The table lists 15 point defects in crystals that contain gallium. For each one it gives the maximum gap near the Fermi level and change in volume per atom. All values were calculated with r2SCAN+D3(BJ)-ATM in the unnamed plane-wave code.

| crystal | crystal structure | defect | max. gap near the Fermi level (eV) | change in volume (%) |
|---|---|---|---|---|
| Zn3Ga2Se6 | R3 | B-doped, cell of 33 atoms | 1.6 | -2.2 |
| Al2Ga2As3P | P-4m2 | Se-doped, cell of 32 atoms | 1.5 | 0.9 |
| Ga2TeSe | R3m | 7.69% As, −0.5% biaxial strain in the (0001) plane | 0.8 | -1.4 |
| AlGaInP3 | C222_1 | Sn-doped, cell of 24 atoms | 1.4 | 2.2 |
| GaAgO2 | Pna2_1 | Cd-doped, cell of 32 atoms | 0.4 | 1.4 |
| GaAgSe2 | I-42d | Cd-doped, cell of 40 atoms | 0.9 | 0.9 |
| Ga2HgSe4 | I-4 | 25% Bi | 0.5 | 8.0 |
| GaCuSe2 | I-42d | V-doped, cell of 40 atoms | 0.4 | 1.3 |
| AlGaIn2P4 | Cm | 12.5% Si, −2% biaxial strain in the (001) plane | 1.6 | -1.0 |
| Sc3GaN4 | R-3m | O-doped, cell of 32 atoms | 0.9 | -0.1 |
| Ga6AsP5 | Cm | Si-doped, cell of 36 atoms | 0.8 | -0.6 |
| InGaZnO4 | R3m | Re-doped, cell of 28 atoms | 1.2 | 2.3 |
| Ga4GeSb2Se | I-42m | Sn-doped, cell of 40 atoms | 0.3 | 0.0 |
| GaAlP2 | P-4m2 | Cd-doped, cell of 32 atoms | 1.8 | 1.3 |
| Ga2TeS2 | I4_1md | As-doped, cell of 30 atoms | 2.0 | 1.1 |

Of all crystals in the table, Ga2HgSe4 with 25% Bi has the largest change in volume per atom (8.0 %). B-doped Zn3Ga2Se6 has the smallest change in volume per atom (-2.2 %). We find no clear link between maximum gap near the Fermi level and change in volume per atom in this data.